We ran PBEsol calculations in GPAW 26.7.0 on 6 films with (100) faces, and what you see in the table are the resulting mean nearest-neighbour distance and electron affinity.

<table>
<tr><th>crystal</th><th>crystal structure</th><th>film</th><th>mean nearest-neighbour distance (Å)</th><th>electron affinity (eV)</th></tr>
<tr><td>CsCNO(100)</td><td>Pnma</td><td>3.9 Å</td><td>1.64</td><td>1.3</td></tr>
<tr><td>CdHgS2(100)</td><td>Pmn2_1</td><td>6.2 Å</td><td>2.47</td><td>4.3</td></tr>
<tr><td>SnO2(100)</td><td>I4/m</td><td>10.7 Å</td><td>2.04</td><td>6.4</td></tr>
<tr><td>Ag2S(100)</td><td>Cmcm</td><td>7.0 Å</td><td>2.41</td><td>4.3</td></tr>
<tr><td>Sr2Li2TeC(100)</td><td>Pmn2_1</td><td>4.1 Å</td><td>2.41</td><td>2.2</td></tr>
<tr><td>NaAlSi(100)</td><td>–</td><td>8 Å, Al at the surface</td><td>2.69</td><td>3.3</td></tr>
</table>

Among these crystals, SnO2(100) has the largest electron affinity, 6.4 eV, while CsCNO(100) has the smallest, 1.3 eV. For mean nearest-neighbour distance and electron affinity, there's no clear pattern across the table.